## Crystals that contain nitrogen: density, effective electron mass and mean nearest-neighbour distance

This table brings together 10 crystals that contain nitrogen and reports their density, effective electron mass and mean nearest-neighbour distance, which we compute with PBE in VASP 6.6.1.

```
crystal,structure,density (g/cm³),electron mass (mₑ),mean nearest-neighbour distance (Å)
In2BN3,Cmc2_1,6.690,0.15,1.79
Al3Ga3In2N8,Cm,5.314,0.17,1.95
YScIn2N4,Fmmm,6.629,0.19,2.32
Y2AlIn2N5,Imm2,6.469,0.19,2.27
Ge5SnN8,Pm,5.263,0.20,1.87
Sc5In3N8,Pmm2,5.840,0.34,2.26
AlInB2N4,R3m,4.814,0.37,1.69
Li10PNCl4,Pm,1.637,0.44,2.26
Sc3InBN5,R3m,5.162,0.50,2.18
Si5PbN8,Pm,4.685,0.56,1.77
```

Of all entries, In2BN3 shows the highest density (6.690 g/cm³), while Li10PNCl4 shows the lowest (1.637 g/cm³). Crystals with a higher density tend to have a smaller effective electron mass.

YScIn2N4 and Al3Ga3In2N8 run against this trend: YScIn2N4 has the higher density (6.629 g/cm³ against 5.314 g/cm³), yet its effective electron mass is larger, 0.19 mₑ against 0.17 mₑ. For Ge5SnN8 the density is 5.263 g/cm³ and for Sc3InBN5 it is 5.162 g/cm³, almost the same, but the effective electron mass reaches 0.20 mₑ and 0.50 mₑ respectively. Averaged over the 7 crystals that contain indium, the density comes to 5.845 g/cm³, compared with 3.862 g/cm³ for the rest.